Each of the 8 crystals that contain indium in the table has been treated with MACE-MPA-0+D3(BJ) in MACE, and the elastic constant C11, longitudinal speed of sound and minimum optical phonon frequency given there are the results of these calculations.

| crystal | structure | C11 (GPa) | longitudinal speed of sound (km/s) | min. optical phonon at Γ (cm⁻¹) |
|---|---|---|---|---|
| LaScIn2O6 | P-3m1 | 210 | 5.98 | -105 |
| Lu2GaInO6 | P-6m2 | 250 | 5.56 | -54 |
| In4Sb3P | P-43m | 61 | 3.61 | 39 |
| MgZnIn4O8 | F-43m | 190 | 5.81 | 72 |
| Al5InP6 | P31m | 149 | 7.15 | 83 |
| YInO3 | R32 | 248 | 6.11 | 127 |
| AlIn3O6 | R3 | 310 | 6.48 | 131 |
| ScInO3 | R3c | 283 | 6.93 | 140 |

- Of the crystals listed, Al5InP6 has the highest longitudinal speed of sound, at 7.15 km/s, and In4Sb3P the lowest, at 3.61 km/s.
- Broadly speaking, longitudinal speed of sound and minimum optical phonon frequency move together: the crystals whose longitudinal speed of sound is higher mostly show a higher minimum optical phonon frequency.
- A comparison of LaScIn2O6 with In4Sb3P runs the other way. With 5.98 km/s against 3.61 km/s, the longitudinal speed of sound of LaScIn2O6 is higher, while its minimum optical phonon frequency, -105 cm⁻¹ against 39 cm⁻¹, is lower.

Negative values in this table are the conventional way of reporting imaginary phonon frequencies. Wherever one appears, the structure in this form is not stable.